### A table of volume per atom and refractive index for crystals of two elements

The table below lists the volume per atom and refractive index of 13 crystals of two elements, and every value in it was calculated with r2SCAN+D3(BJ)-ATM in the unnamed code.

<table>
<tr><th>crystal</th><th>structure</th><th>volume per atom (Å³)</th><th>long-wavelength refractive index</th></tr>
<tr><td>GaP</td><td>zinc blende</td><td>20.040</td><td>3.1</td></tr>
<tr><td>BAs</td><td>zinc blende</td><td>13.557</td><td>3.0</td></tr>
<tr><td>GaS</td><td>P6_3mc</td><td>21.705</td><td>2.4</td></tr>
<tr><td>SnS2</td><td>P4_2/nmc</td><td>26.066</td><td>2.4</td></tr>
<tr><td>Ga2S3</td><td>Cc</td><td>21.528</td><td>2.4</td></tr>
<tr><td>BN</td><td>zinc blende</td><td>5.854</td><td>2.1</td></tr>
<tr><td>MgS</td><td>P6_3mc</td><td>22.407</td><td>1.9</td></tr>
<tr><td>LaCl3</td><td>P6_3/m</td><td>26.520</td><td>1.9</td></tr>
<tr><td>ZnCl2</td><td>R-3m</td><td>21.246</td><td>1.8</td></tr>
<tr><td>CO2</td><td>I-42d</td><td>7.521</td><td>1.8</td></tr>
<tr><td>TiO2</td><td>Fd-3m</td><td>24.145</td><td>1.7</td></tr>
<tr><td>CaCl2</td><td>R-3m</td><td>27.478</td><td>1.6</td></tr>
<tr><td>GeO2</td><td>I-42d</td><td>15.705</td><td>1.6</td></tr>
</table>

If we sort the table by volume per atom, CaCl2 comes out on top with 27.478 Å³, and BN sits at the bottom with 5.854 Å³. It is worth checking whether the refractive index and the volume per atom are related, but in this table there is no clear connection between them. If we separate the crystals that contain chlorine from the others, we find a mean volume per atom of 25.081 Å³ for these 3 and 17.853 Å³ for the remaining ones.